In this example we consider 9 crystals of four elements. For each of them the effective electron mass, effective hole mass and minimum direct gap were calculated at the LDA+U level using SIESTA, and the results are collected in the following table.

| crystal | structure | electron mass (mₑ) | hole mass (mₑ) | minimum direct gap (eV) |
|---|---|---|---|---|
| HfTi2Pb3O9 | P4mm | 0.82 | 0.48 | 2.06 |
| TiSnPb2O6 | Amm2 | 0.48 | 0.55 | 2.06 |
| Ti2SnPb3O9 | P4mm | 0.81 | 0.60 | 2.17 |
| ZrTiPb2O6 | I4/m | 0.28 | 0.68 | 2.29 |
| HfTiGe2O6 | Amm2 | 0.52 | 0.70 | 2.55 |
| TiGeSn2O8 | Cmm2 | 0.30 | 1.54 | 1.88 |
| ZrGeSn2O8 | Cmm2 | 0.29 | 1.61 | 1.64 |
| HfTiSn2O8 | P-1 | 0.66 | 1.70 | 2.25 |
| TiMn2SnO6 | R3 | 1.03 | 2.12 | 2.03 |

Among these crystals, the effective hole mass is largest for TiMn2SnO6 and smallest for HfTi2Pb3O9, with values of 2.12 mₑ and 0.48 mₑ respectively. In this table, minimum direct gap and effective hole mass show no clear relation to each other. Averaged over the 4 crystals that contain lead, the effective hole mass comes to 0.58 mₑ, compared with 1.53 mₑ for the others.